## Crystals that contain zinc: elastic constant C11, Young's modulus, transverse speed of sound and elastic constant C33

Each row gives one of 6 crystals that contain zinc, with the elastic constant C11, Young's modulus, transverse speed of sound and elastic constant C33 calculated with rigid-ion Morse in LAMMPS 22 Jul 2025.

```
crystal	C11 (GPa)	Young's modulus (GPa)	transverse speed of sound (km/s)	C33 (GPa)
ZnSiO3 (R32)	344.40	199	3.747	473
CaZn3O4 (R-3m)	263.90	222	3.766	310
Mg4ZnO5 (I4/m)	305.06	258	4.915	299
Ti2MnZnO6 (R3)	310.72	183	3.828	239
Ca2ZnO3 (P-3m1)	178.74	144	3.502	233
MgZnO2 (P-4m2)	203.28	94	2.818	153
```

A higher transverse speed of sound mostly goes with a higher Young's modulus. Ti2MnZnO6 has a higher transverse speed of sound than ZnSiO3 (3.828 km/s against 3.747 km/s). Its Young's modulus, at 183 GPa, is nevertheless lower than the 199 GPa of ZnSiO3. The highest transverse speed of sound is found for Mg4ZnO5 and the lowest for MgZnO2, with 4.915 km/s and 2.818 km/s.